# Calculated elastic constant C12 and Poisson's ratio of crystals that contain gallium

Below, 6 crystals that contain gallium are listed together with their elastic constant C12 and Poisson's ratio. All values were computed in UPET 0.3.1 with PET-OMat-S.

\begin{tabular}{lrr}
\hline
crystal & C12 (GPa) & Poisson's ratio \\
\hline
Ga4NiIr3 (Im-3m) & 189 & 0.42 \\
NbGaCo2 (P4/mmm) & 139 & 0.33 \\
AlGaNiPd (P4mm) & 125 & 0.36 \\
ScGa2N3 (P6\_3mc) & 100 & 0.30 \\
Y2GaAg (P4/mmm) & 56 & 0.33 \\
Al2GaSbAs2 (I-4m2) & 21 & 0.25 \\
\hline
\end{tabular}

The highest Poisson's ratio in the table belongs to Ga4NiIr3 (0.42), the lowest Poisson's ratio to Al2GaSbAs2 (0.25). A higher elastic constant C12 is, for most entries, accompanied by a higher Poisson's ratio. One exception concerns NbGaCo2 and AlGaNiPd. The elastic constant C12 is higher for NbGaCo2 (139 GPa) than for AlGaNiPd (125 GPa), whereas the Poisson's ratio is lower for NbGaCo2 (0.33) than for AlGaNiPd (0.36).